What this table holds is the elastic constant C11, Young's modulus and transverse speed of sound of 10 crystals of space group I4/mmm that contain oxygen. None of it is measured: every value comes from SevenNet-l3i5 calculations run in SevenNet.

```
crystal,C11 (GPa),Young's modulus (GPa),transverse speed of sound (km/s)
In2TeO2,121.84,45.8,1.48
K2Na2I2O,27.75,18.6,1.57
Eu3In2O5F2,151.65,91.5,2.20
Mg4Sb2O,100.97,60.0,2.26
Na2CuO2,61.77,57.8,2.64
Hf2TiN2O,325.73,224.9,2.73
Zr2TiN2O,315.20,228.2,3.58
Sr2SiO4,190.97,181.4,3.73
Mg3Cu2O5,274.27,180.3,3.76
Mg4CdO5,269.44,202.1,4.19
```

- Looking across the table, a higher Young's modulus tends to come with a higher elastic constant C11.
- The tendency does not hold for every pair. Mg4Sb2O has the higher Young's modulus (60.0 GPa against 45.8 GPa for In2TeO2), yet its elastic constant C11 of 100.97 GPa is lower than that of In2TeO2, at 121.84 GPa.
- If you run down the column, Zr2TiN2O has the highest Young's modulus at 228.2 GPa, and K2Na2I2O has the lowest at 18.6 GPa.